**Crystals of the Cu3Au type: density of states near the Fermi level, Fermi velocity and Poisson's ratio**

Below you will find 8 crystals of the Cu3Au type, together with their density of states near the Fermi level, Fermi velocity and Poisson's ratio. These numbers were calculated using the unnamed code and r2SCAN+rVV10.

```
crystal  DOS within 0.2 eV of the Fermi level (states/eV per atom)  mean Fermi velocity (×10⁵ m/s)  Poisson's ratio
Mg3Cd                                                          0.4                          10.949            0.323
Mg3Al                                                          0.4                          10.488            0.260
TaIr3                                                          0.3                           6.776            0.232
NbIr3                                                          0.3                           6.593            0.231
LuMg3                                                          0.7                           5.835            0.353
HfIr3                                                          0.6                           5.177            0.263
Mg3Sc                                                          0.8                           4.783            0.354
Co3W                                                           0.3                           3.355            0.267
```

Broadly speaking, where the Poisson's ratio is higher, the density of states near the Fermi level is higher as well. Compared with Mg3Al, Co3W has the higher Poisson's ratio (0.267 against 0.260), yet its density of states near the Fermi level of 0.3 states/eV per atom is lower than the 0.4 states/eV per atom of Mg3Al. The Poisson's ratio of HfIr3 is 0.263, very close to the 0.267 of Co3W. Their density of states near the Fermi level, on the other hand, is quite different, at 0.6 states/eV per atom and 0.3 states/eV per atom.